# Calculated shear modulus and density of states near the Fermi level of crystals with the cubic Laves structure

Using PBE as implemented in VASP 6.6.1, the shear modulus and density of states near the Fermi level were computed for 8 crystals with the cubic Laves structure. The table summarizes these values. While the other quantities were calculated, the mean atomic mass is obtained simply from the formula.

| crystal | shear modulus (GPa) | mean atomic mass (u) | DOS within 0.2 eV of the Fermi level (states/eV per atom) |
|---|---|---|---|
| LaAl2 | 46.9 | 64.3 | 0.646 |
| V2Mo | 77.5 | 65.9 | 0.636 |
| ScAl2 | 69.1 | 33.0 | 0.608 |
| YAl2 | 59.8 | 47.6 | 0.591 |
| V2W | 96.0 | 95.2 | 0.552 |
| SrAl2 | 37.5 | 47.2 | 0.494 |
| LiPt2 | 70.8 | 132.4 | 0.387 |
| HfAl2 | 93.3 | 77.5 | 0.316 |

Crystals with a higher mean atomic mass tend to have a higher shear modulus as well, although the relation is not strict. The comparison of LaAl2 with ScAl2 runs against this pattern. Although LaAl2 has a higher mean atomic mass (64.3 u versus 33.0 u), its shear modulus of 46.9 GPa is lower than that of ScAl2 (69.1 GPa).

Likewise, LiPt2 has a higher mean atomic mass than HfAl2 (132.4 u and 77.5 u, respectively), and yet its shear modulus is lower, with 70.8 GPa compared with 93.3 GPa. A clear trend appears in the series ScAl2 69.1 GPa, YAl2 59.8 GPa, LaAl2 46.9 GPa. Here a single element moves down its group, and the shear modulus becomes smaller each time. Of the crystals listed, 5 contain aluminium. Their mean shear modulus is 61.3 GPa, while the mean for all others is 81.4 GPa.